Listed here are 6 crystals of four elements together with their elastic constant C12, elastic constant C44, Young's modulus and density, which were computed with PBEsol using VASP 6.6.1.

<table>
<tr><th>crystal</th><th>structure</th><th>C12 (GPa)</th><th>C44 (GPa)</th><th>Young's modulus (GPa)</th><th>density (g/cm³)</th></tr>
<tr><td>AlGaIn2N4</td><td>P3m1</td><td>108.04</td><td>58</td><td>187.06</td><td>6.0</td></tr>
<tr><td>Ba2NbVO6</td><td>P4/mmm</td><td>94.08</td><td>108</td><td>264.28</td><td>6.6</td></tr>
<tr><td>Ca2ScBiO6</td><td>R-3</td><td>110.64</td><td>69</td><td>169.45</td><td>5.4</td></tr>
<tr><td>Al2GaAsN2</td><td>I-4m2</td><td>90.29</td><td>79</td><td>147.35</td><td>4.4</td></tr>
<tr><td>ScAlIn2O6</td><td>P4/mmm</td><td>150.44</td><td>37</td><td>152.19</td><td>5.8</td></tr>
<tr><td>ZnCu2GeS4</td><td>I-42m</td><td>71.37</td><td>50</td><td>94.40</td><td>4.5</td></tr>
</table>

There is a general tendency for the density to be higher in crystals whose Young's modulus is higher. The tendency does not hold for every pair. Ca2ScBiO6 has the higher Young's modulus (169.45 GPa against 152.19 GPa for ScAlIn2O6), yet its density of 5.4 g/cm³ is lower than that of ScAlIn2O6, at 5.8 g/cm³. Among the entries, Ba2NbVO6 has the highest density at 6.6 g/cm³, while Al2GaAsN2 has the lowest, at 4.4 g/cm³.